Calculated band gaps of crystals that contain chlorine

The band gaps of 8 crystals that contain chlorine were computed at the PBEsol level with Elk 10.4.9. The table below gives the results. The calculations used structures relaxed beforehand with r2SCAN. The mean atomic masses were derived from the formulas alone.

```
crystal             band gap (eV)  mean atomic mass (u)
Li6BrClO2 (P4/mmm)            4.5                 18.90
NaLiCl2 (P4/mmm)              5.4                 25.21
TiCl2 (fluorite)              0.8                 39.59
NaAgCl2 (P-3m1)               1.5                 50.44
NaAgCl2 (R-3m)                2.4                 50.44
Rb2LaAgCl6 (Fm-3m)            3.3                 63.04
AgCl (rock salt)              0.7                 71.66
CsSnBrCl2 (P4/mmm)            0.4                 80.48
```

Where the mean atomic mass was higher, the band gap was usually smaller. Rb2LaAgCl6 (mean atomic mass 63.04 u, band gap 3.3 eV) and TiCl2 (mean atomic mass 39.59 u, band gap 0.8 eV) did not fit: the crystal with the higher mean atomic mass had the larger band gap.